Crystals of space group P-6m2: lattice parameter a, formation energy and density of states near the Fermi level

Let us work through a set of 8 crystals of space group P-6m2. Their lattice parameter a, formation energy and density of states near the Fermi level were calculated with the unnamed plane-wave code at the r2SCAN level and are listed below.

| crystal | a (Å) | formation energy (eV/atom) | DOS within 0.2 eV of the Fermi level (states/eV per atom) |
|---|---|---|---|
| ZrHfN2 | 3.1643 | -1.88 | 0.26 |
| ZrTiN2 | 3.0660 | -1.80 | 0.28 |
| ZrNbN2 | 3.0597 | -1.57 | 0.38 |
| ZrMoN2 | 2.9810 | -1.00 | 0.40 |
| NbMoN2 | 2.9115 | -0.84 | 0.45 |
| TaMoN2 | 2.9073 | -0.82 | 0.46 |
| VMoN2 | 2.8076 | -0.90 | 0.47 |
| WMoN2 | 2.8587 | -0.30 | 0.52 |

The highest density of states near the Fermi level in the table belongs to WMoN2 (0.52 states/eV per atom). The lowest belongs to ZrHfN2 (0.26 states/eV per atom). In most rows, the lattice parameter a is smaller when the density of states near the Fermi level is higher. This is a tendency rather than a strict rule.

Compare WMoN2 and VMoN2. WMoN2 has the higher density of states near the Fermi level, 0.52 states/eV per atom against 0.47 states/eV per atom. But its lattice parameter a, 2.8587 Å, is larger than the 2.8076 Å of VMoN2. Now follow one element down its group in the periodic table: VMoN2 0.47 states/eV per atom, NbMoN2 0.45 states/eV per atom, TaMoN2 0.46 states/eV per atom. The density of states near the Fermi level does not change in one direction all the way. The 5 crystals that contain molybdenum have a mean density of states near the Fermi level of 0.46 states/eV per atom. For the others, the mean is 0.31 states/eV per atom.